Table of work function and density of states near the Fermi level for films with (110) faces

The table covers 16 films with (110) faces. Their work function and density of states near the Fermi level were not measured but calculated, using rSCAN as implemented in GPAW 26.7.0. The crystal structures had been relaxed with PBEsol before these calculations.

<table>
<tr><th>crystal</th><th>crystal structure</th><th>film</th><th>work function (eV)</th><th>DOS within 0.2 eV of the Fermi level (states/eV per atom)</th></tr>
<tr><td>BaGe5(110)</td><td>Imma</td><td>4.2 Å</td><td>4.237</td><td>0.28</td></tr>
<tr><td>Ga2Cu(110)</td><td>antifluorite</td><td>10.2 Å</td><td>4.627</td><td>0.30</td></tr>
<tr><td>Si(110)</td><td>I4_1/amd</td><td>21.9 Å</td><td>4.893</td><td>0.36</td></tr>
<tr><td>Al2CuIr(110)</td><td>–</td><td>8 Å, Al at the surface</td><td>4.930</td><td>0.40</td></tr>
<tr><td>MoSiGe(110)</td><td>I4mm</td><td>11.5 Å</td><td>4.235</td><td>0.46</td></tr>
<tr><td>InP(110)</td><td>rock salt</td><td>9.7 Å</td><td>4.772</td><td>0.46</td></tr>
<tr><td>WMoSi4(110)</td><td>Cmme</td><td>5.9 Å</td><td>4.961</td><td>0.52</td></tr>
<tr><td>Fe2CoPt(110)</td><td>Pmmm</td><td>8.5 Å</td><td>4.937</td><td>0.58</td></tr>
<tr><td>ScNbGa2(110)</td><td>P4/mmm</td><td>10.2 Å</td><td>3.814</td><td>0.60</td></tr>
<tr><td>NiCu5(110)</td><td>P4/mmm</td><td>3.6 Å</td><td>4.920</td><td>0.71</td></tr>
<tr><td>BeCo(110)</td><td>CsCl type</td><td>3.6 Å</td><td>4.869</td><td>0.73</td></tr>
<tr><td>NiMo(110)</td><td>P4/mmm</td><td>9.2 Å</td><td>4.402</td><td>0.92</td></tr>
<tr><td>Ta2Au(110)</td><td>–</td><td>14 Å, Au at the surface</td><td>4.342</td><td>0.94</td></tr>
<tr><td>Nb2RhIr(110)</td><td>–</td><td>8 Å, Ir at the surface</td><td>4.630</td><td>1.10</td></tr>
<tr><td>Ta(110)</td><td>–</td><td>14 Å, Ta at the surface</td><td>4.922</td><td>1.18</td></tr>
<tr><td>Hf(110)</td><td>fcc</td><td>14.0 Å</td><td>3.390</td><td>1.20</td></tr>
</table>

Knowing the density of states near the Fermi level of a crystal here gave no clear indication of its work function.